## Calculated longitudinal speed of sound, effective hole mass, volume per atom and bulk modulus of crystals of three elements

Using Quantum ESPRESSO with LDA, we computed the longitudinal speed of sound, effective hole mass, volume per atom and bulk modulus for a set of 11 crystals of three elements, listed in the table that follows.

| crystal | longitudinal speed of sound (km/s) | hole mass (mₑ) | volume per atom (Å³) | bulk modulus (GPa) |
|---|---|---|---|---|
| Cs3KCl4 (Im-3m) | 3.330 | 1.036 | 29.862 | 25.5 |
| Al4Sb3As (P-43m) | 4.950 | 0.177 | 26.839 | 60.4 |
| Li4HI3 (Pm-3m) | 3.580 | 1.125 | 22.089 | 25.6 |
| Ca4Se3O (Pm-3m) | 5.557 | 0.472 | 21.979 | 63.7 |
| Al3As2P (Imm2) | 6.408 | 0.269 | 21.561 | 80.3 |
| Al2AsP (I-42d) | 6.723 | 0.288 | 21.160 | 82.7 |
| HfPtGe (half-Heusler) | 4.466 | 0.323 | 18.623 | 174.3 |
| ScInN2 (P-4m2) | 6.239 | 1.069 | 14.368 | 151.2 |
| TiNiSi (half-Heusler) | 7.680 | 1.172 | 13.646 | 182.4 |
| TaAgO3 (cubic perovskite) | 6.261 | 1.576 | 11.917 | 240.8 |
| NbAlO4 (C2/c) | 8.515 | 1.062 | 9.177 | 255.1 |

At the top of the range, the bulk modulus of NbAlO4 is highest, at 255.1 GPa. At the bottom sits Cs3KCl4, with 25.5 GPa. There is a general tendency for a higher bulk modulus to come with a smaller volume per atom, with some exceptions. Not every crystal fits, though. Al4Sb3As has a bulk modulus of 60.4 GPa against 25.6 GPa for Li4HI3, but its volume per atom, at 26.839 Å³, is larger than the 22.089 Å³ of Li4HI3. The mean bulk modulus is 186.5 GPa among the 3 crystals that contain oxygen and 97.8 GPa among the rest.